The table lists the minimum direct gap, effective electron mass and mean nearest-neighbour distance of 12 crystals of three elements. All values were calculated with revPBE+D3(BJ) in VASP 6.6.1.

```
crystal,structure,minimum direct gap (eV),electron mass (mₑ),mean nearest-neighbour distance (Å)
KBiO2,R-3m,1.8,0.35,2.5267
Al2SbAs,R3m,0.6,0.12,2.4998
Al2TeSe,R3m,1.3,0.37,2.5389
Al3Sb2As,Imm2,1.2,0.36,2.5176
SrCa2F6,P-3m1,7.4,0.54,2.3889
AgHF2,R-3m,1.8,0.59,1.4874
LiBiO2,R-3m,1.4,0.38,2.3347
MgSnO2,P2_1/m,2.2,0.60,2.0410
SrCd2F6,P-3m1,4.1,0.53,2.3732
SrMg2F6,P-3m1,6.5,0.51,2.1249
RbBiO2,R-3m,1.7,0.34,2.5654
CaZn5O6,P3m1,0.9,0.22,2.0044
```

In most cases, a larger effective electron mass goes with a larger minimum direct gap. AgHF2 and SrMg2F6 go against this trend. The effective electron mass of AgHF2 is larger (0.59 mₑ against 0.51 mₑ). Yet its minimum direct gap is smaller: 1.8 eV against 6.5 eV. Compare SrCa2F6 and SrCd2F6. Their effective electron masses, 0.54 mₑ and 0.53 mₑ, are almost equal. Their minimum direct gaps, 7.4 eV and 4.1 eV, are clearly different.